**Crystals that contain beryllium: effective electron mass and band gap**

The effective electron mass and band gap given here for 6 crystals that contain beryllium came from r2SCAN calculations run in Quantum ESPRESSO. All crystal structures came from an earlier relaxation with PBEsol. Unlike the other columns, the mean atomic mass came directly from the formula of each crystal.

| crystal | structure | mean atomic mass (u) | electron mass (mₑ) | band gap (eV) |
|---|---|---|---|---|
| BeF2 | P3_121 | 16 | 0.65 | 9.29 |
| BeH2 | P3_121 | 4 | 0.60 | 5.75 |
| ZnBeS2 | P3m1 | 35 | 0.47 | 3.57 |
| BeCl2 | P3_121 | 27 | 0.44 | 7.37 |
| MgBeO2 | P3m1 | 16 | 0.43 | 5.27 |
| MgBeHgS3 | P3m1 | 55 | 0.22 | 1.62 |

- At the two ends of the range of band gap stood BeF2 with 9.29 eV and MgBeHgS3 with 1.62 eV.
- Where the effective electron mass was larger, the band gap was mostly larger too.
- An example that did not follow was BeH2 against BeCl2. The effective electron mass was 0.60 mₑ for BeH2 and 0.44 mₑ for BeCl2, yet the band gap of BeH2 (5.75 eV) was smaller than that of BeCl2 (7.37 eV).